Listed here are 11 crystals that contain magnesium together with their effective electron mass and minimum direct gap, as calculated in VASP 6.6.1 at the mTASK level. All structures used here had previously been relaxed with r2SCAN. The mean atomic mass given for each crystal follows from its formula alone.

| crystal | structure | mean atomic mass (u) | electron mass (mₑ) | minimum direct gap (eV) |
|---|---|---|---|---|
| Mg2TaAlO6 | Fm-3m | 35 | 0.403 | 5.03 |
| Mg2AlCuS4 | I-42m | 33 | 0.403 | 3.60 |
| MgZnSe2 | R3m | 62 | 0.223 | 3.51 |
| Mg2HgC3N6 | C2/m | 31 | 0.985 | 2.46 |
| Mg3Hg2S5 | I-4m2 | 63 | 0.400 | 2.16 |
| CaMg2PN | P4/mmm | 27 | 0.187 | 1.72 |
| Mg3Hg2Se5 | I-4m2 | 87 | 0.271 | 1.65 |
| Mg3Hg2Te5 | I-4m2 | 111 | 0.239 | 1.53 |
| CaMg2AsN | P4/mmm | 36 | 0.150 | 1.44 |
| CaMg2SbN | P4/mmm | 45 | 0.170 | 1.25 |
| CaMg2BiN | P4/mmm | 62 | 0.093 | 0.87 |

Crystals with a larger effective electron mass generally have a larger minimum direct gap as well, though not without exception. Compare Mg3Hg2S5 and MgZnSe2: the effective electron mass is larger for Mg3Hg2S5 (0.400 mₑ as opposed to 0.223 mₑ), yet the minimum direct gap of Mg3Hg2S5 is smaller, at 2.16 eV against 3.51 eV. Likewise, Mg3Hg2Te5 has a larger effective electron mass than CaMg2PN (0.239 mₑ and 0.187 mₑ respectively), although its minimum direct gap, 1.53 eV, is smaller than the 1.72 eV found for CaMg2PN. Although the effective electron mass is nearly equal for Mg2TaAlO6 and Mg3Hg2S5 (0.403 mₑ against 0.400 mₑ), their minimum direct gap differs markedly: 5.03 eV against 2.16 eV. Crystals that contain calcium, of which there are 4, have a mean effective electron mass of 0.150 mₑ. The rest average 0.418 mₑ. Of the crystals listed, Mg2HgC3N6 has the largest effective electron mass (0.985 mₑ) and CaMg2BiN the smallest (0.093 mₑ).